The band gap and mean nearest-neighbour distance given here for 10 crystals of space group Pmm2 that contain oxygen are calculated values, obtained with PBEsol in VASP.

```
crystal    band gap (eV)  mean nearest-neighbour distance (Å)
SrCaZr2O6            3.3                               2.1246
SrZr2SnO6            2.8                               2.1256
Hf3SiO8              2.7                               1.8970
LiZr2BiO6            2.6                               2.0571
NaLiTa2O6            2.2                               2.0060
K2CaTiO4             0.3                               2.1763
HfTiW2O10            0.2                               1.8761
CrW2MoO12            0.0                               1.7796
Hf3NbO8              0.0                               2.0484
KTlSeO               0.0                               2.4148
```

In the present data, the band gap and the mean nearest-neighbour distance are not related in any evident way. With 2.4148 Å, the mean nearest-neighbour distance of KTlSeO is the largest in the table. That of CrW2MoO12, 1.7796 Å, is the smallest.